**Computed mean nearest-neighbour distance, band gap and formation energy for crystals that contain aluminium**

The mean nearest-neighbour distance, band gap and formation energy of 8 crystals that contain aluminium are given below. Each value is a calculated result. The calculations used PBE in SIESTA.

```
crystal        structure  mean nearest-neighbour distance (Å)  band gap (eV)  formation energy (eV/atom)
TiAlW4              Cmmm                                2.722           0.00                       -0.01
AlBAs2              P3m1                                2.218           0.35                       -0.02
AlCu2Ag            F-43m                                2.631           0.00                       -0.09
AlIn6As5N2            Cm                                2.394           0.00                       -0.13
ZrAl8Co4          I4/mmm                                2.534           0.00                       -0.51
Cs2AlInBr2Cl4     I4/mmm                                2.760           2.41                       -1.82
Al3GaO6               Cm                                1.837           3.48                       -2.73
TaAlO4             I-4m2                                1.955           2.27                       -2.89
```

Crystals with a higher formation energy mostly have a smaller band gap. This is a tendency, not a strict rule. AlBAs2 and ZrAl8Co4 go against this tendency. AlBAs2 has the higher formation energy, -0.02 eV/atom against -0.51 eV/atom. Yet its band gap is larger, 0.35 eV against 0.00 eV.